## Crystals that contain indium: minimum direct gap, Young's modulus, maximum zone-centre phonon frequency without LO shift and elastic constant C33

For 9 crystals that contain indium we calculated the minimum direct gap, Young's modulus, maximum zone-centre phonon frequency without LO shift and elastic constant C33 with r2SCAN, using the unnamed plane-wave code, and collected the results in the table below.

```
crystal     structure  minimum direct gap (eV)  Young's modulus (GPa)  max. phonon at Γ, no LO shift (cm⁻¹)  C33 (GPa)
ZnIn2Se4          I-4                      1.5                   48.9                                   215         52
AgInTe2         I-42d                      0.5                   38.1                                   164         53
In5As2P3        I-4m2                      0.6                   82.2                                   325         92
Li2ScInO4       I-4m2                      4.1                  169.9                                   589         94
In4Se3S3          R32                      0.3                   61.8                                   289        108
GaIn2As2P        P3m1                      0.1                   86.8                                   356        130
Al3Ga2InP6       P31m                      2.1                  123.3                                   426        181
GaIn2BiO6          R3                      2.9                  157.3                                   606        207
GaInN2           P3m1                      0.7                  193.9                                   663        321
```

- GaInN2 has the highest elastic constant C33 in the table, at 321 GPa. The lowest elastic constant C33 belongs to ZnIn2Se4, at 52 GPa.
- As a rule, the elastic constant C33 is higher where the maximum zone-centre phonon frequency without LO shift is higher. This is a tendency, not a strict law.
- Li2ScInO4 and GaIn2As2P are an example where the tendency fails: the maximum zone-centre phonon frequency without LO shift of Li2ScInO4 is higher (589 cm⁻¹ against 356 cm⁻¹), and still its elastic constant C33, 94 GPa, is lower than the 130 GPa found for GaIn2As2P.
- Of the crystals in the table, 4 contain gallium. Their elastic constant C33 averages 210 GPa, while the other crystals average 80 GPa.